# Results for crystals of two elements: density of states near the Fermi level and Fermi velocity

Listed in the table are the density of states near the Fermi level and Fermi velocity of 16 crystals of two elements, computed with PBE using the CP2K code. The structures themselves come from an earlier relaxation with r2SCAN, not from the method used for the properties. The mean atomic mass, by contrast, is not a result of the calculations. It can be found from the formula.

| crystal | structure | mean atomic mass (u) | DOS within 0.2 eV of the Fermi level (states/eV per atom) | mean Fermi velocity (×10⁵ m/s) |
|---|---|---|---|---|
| ZnAl | Fd-3m | 46 | 0.347 | 13.39 |
| AuSn | NiAs type | 158 | 0.324 | 11.29 |
| Al3Ag | Cmmm | 47 | 0.341 | 10.54 |
| PtBi2 | CdI2 type | 204 | 0.595 | 8.41 |
| NbC2 | P6/mmm | 39 | 0.446 | 8.34 |
| LaC2 | I4/mmm | 54 | 0.308 | 8.24 |
| AgBi3 | Cmmm | 184 | 0.525 | 8.21 |
| LaSi2 | I4/mmm | 65 | 0.404 | 7.35 |
| LaGe2 | I4/mmm | 95 | 0.435 | 7.02 |
| WB | Cmcm | 97 | 0.399 | 6.67 |
| MoB2 | P6/mmm | 39 | 0.493 | 6.46 |
| NbP2 | P6/mmm | 52 | 0.681 | 6.44 |
| NbAl2 | P6/mmm | 49 | 0.596 | 4.34 |
| AgPt3 | Cu3Au type | 173 | 0.939 | 4.16 |
| NbRh | Pmma | 98 | 1.008 | 4.02 |
| V2H | C222 | 34 | 0.672 | 3.38 |

NbRh stands out with the highest density of states near the Fermi level in the table (1.008 states/eV per atom), while the lowest density of states near the Fermi level belongs to LaC2 (0.308 states/eV per atom). Crystals with a higher density of states near the Fermi level tend to have a lower Fermi velocity, although the trend is not strict. One exception is worth pointing out: PtBi2 has a higher density of states near the Fermi level than WB (0.595 states/eV per atom against 0.399 states/eV per atom), but its Fermi velocity is higher, 8.41 ×10⁵ m/s compared with 6.67 ×10⁵ m/s. The 4 crystals that contain niobium have a mean density of states near the Fermi level of 0.683 states/eV per atom, while the rest average 0.482 states/eV per atom.